## Calculated formation energy, band gap on the k-point mesh and net spin moment per atom of crystals of space group R-3m

For 14 crystals of space group R-3m, the formation energy, band gap on the k-point mesh and net spin moment per atom given below were calculated with PBE+U, using VASP 6.6.1. Gaps under 0.1 eV are given as zero.

| crystal | formation energy (eV/atom) | gap on the k-point mesh (eV) | net moment per atom (μB) |
|---|---|---|---|
| Cr2In2O7 | −1.93 | 0.00 | 0.091 |
| Eu2Ga2Co9Ru6 | 0.11 | 0.00 | 0.140 |
| Cs2MnW3O12 | −2.23 | 1.37 | 0.167 |
| Gd2Mn3Fe12Cu2 | 0.05 | 0.00 | 0.196 |
| Eu2Cd2Co12Ni3 | 0.13 | 0.00 | 0.273 |
| Rb4SrNi3F12 | −2.91 | 5.51 | 0.300 |
| Cs4ZnNi3F12 | −2.66 | 4.88 | 0.300 |
| KCo2O3 | −1.37 | 0.24 | 0.333 |
| Sr6Gd2W3O18 | −3.04 | 3.14 | 0.483 |
| VGa2Ni3O8 | −1.90 | 1.46 | 0.500 |
| Li4Co3TeO8 | −1.78 | 0.85 | 0.562 |
| EuNb3W3Sn5 | −0.02 | 0.00 | 0.584 |
| Gd2Al6PtSi4 | −0.52 | 0.00 | 1.098 |
| Eu5Mn2Si6 | −0.08 | 0.00 | 2.842 |

Eu5Mn2Si6 has the largest net spin moment per atom in the table, 2.842 μB. The smallest value, 0.091 μB, belongs to Cr2In2O7. Among the crystals listed, the net spin moment per atom gives no clear indication of the formation energy. The 3 crystals that contain manganese have a mean net spin moment per atom of 1.068 μB, the others a mean of 0.424 μB.